# Calculated Fermi velocity and density of states near the Fermi level for a set of crystals of three elements

Listed below are 13 crystals of three elements together with their Fermi velocity and density of states near the Fermi level. These quantities were computed with revPBE, and the calculations were run in GPAW. The crystal structures used in these calculations had previously been relaxed with PBEsol. Unlike the other quantities, the mean atomic mass is determined by the formula alone and was not calculated.

| crystal | mean Fermi velocity (×10⁵ m/s) | mean atomic mass (u) | DOS within 0.2 eV of the Fermi level (states/eV per atom) |
|---|---|---|---|
| CdSiP2 (R3m) | 3.5 | 50.6 | 0.26 |
| Fe2CoNi (P4/mmm) | 2.5 | 57.3 | 1.15 |
| TiWSi2 (Imm2) | 5.3 | 72.0 | 0.36 |
| AlGe2Sn (Pmm2) | 9.5 | 72.7 | 0.40 |
| In2SbN (P3m1) | 4.9 | 91.4 | 0.37 |
| VPtSi (half-Heusler) | 1.6 | 91.4 | 0.76 |
| WMoSi (P3m1) | 3.3 | 102.6 | 0.78 |
| Zr2NiPt (P4/mmm) | 4.0 | 109.1 | 1.11 |
| NiPtRu2 (P4/mmm) | 3.1 | 114.0 | 1.66 |
| TaNbMo2 (P2/m) | 6.2 | 116.4 | 0.65 |
| Ta2CuRu (I4/mmm) | 4.7 | 131.6 | 0.71 |
| TaGe2Pb (P-4m2) | 4.8 | 133.4 | 0.61 |
| InPtSn (half-Heusler) | 10.6 | 142.9 | 0.31 |

- The Fermi velocity ranges from 1.6 ×10⁵ m/s for VPtSi to 10.6 ×10⁵ m/s for InPtSn.
- As a rule, though with some deviations, the crystals whose density of states near the Fermi level is higher are those whose Fermi velocity is lower.
- TaNbMo2 and CdSiP2 do not follow the tendency. The density of states near the Fermi level is 0.65 states/eV per atom for TaNbMo2 and 0.26 states/eV per atom for CdSiP2, so higher for TaNbMo2, while the Fermi velocity of TaNbMo2 (6.2 ×10⁵ m/s) is higher than that of CdSiP2 (3.5 ×10⁵ m/s).